**Work function and mean nearest-neighbour distance for a set of films that contain indium**

The table below lists the work function and mean nearest-neighbour distance of 12 films that contain indium. All values were calculated with PBEsol in the unnamed code.

```
crystal,crystal structure,film,work function (eV),mean nearest-neighbour distance (Å)
AlInPd16(001),–,"8 Å, In at the surface",5.1,2.6860
InNi2AuPd2Sb2(100),–,"7 Å, Au at the surface",4.6,2.5012
ScGaIn2N4(11-20),R-3m,8.0 Å,4.4,2.1286
InS(010),Pnnm,10.7 Å,4.4,2.5715
In5Ag2(001),–,"7 Å, In at the surface",4.2,2.9231
Y5In10Au3Te12(001),–,"9 Å, In at the surface",4.1,2.9031
GaIn(110),CsCl type,15.0 Å,4.1,3.0010
In3Ru(100),P4_2/mnm,17.5 Å,4.1,2.6550
Hf2ZnIn4(100),–,"10 Å, Zn at the surface",4.0,2.8828
AlInAu(001),–,"9 Å, In at the surface",4.0,2.7780
Sc9In7Ag2Te18(10-10),–,"11 Å, Ag at the surface",3.9,2.8253
V2In(100),I4/mmm,6.3 Å,3.7,2.4841
```

The work function ranges from 3.7 eV for V2In(100) to 5.1 eV for AlInPd16(001). The work function does not follow the mean nearest-neighbour distance in any evident way.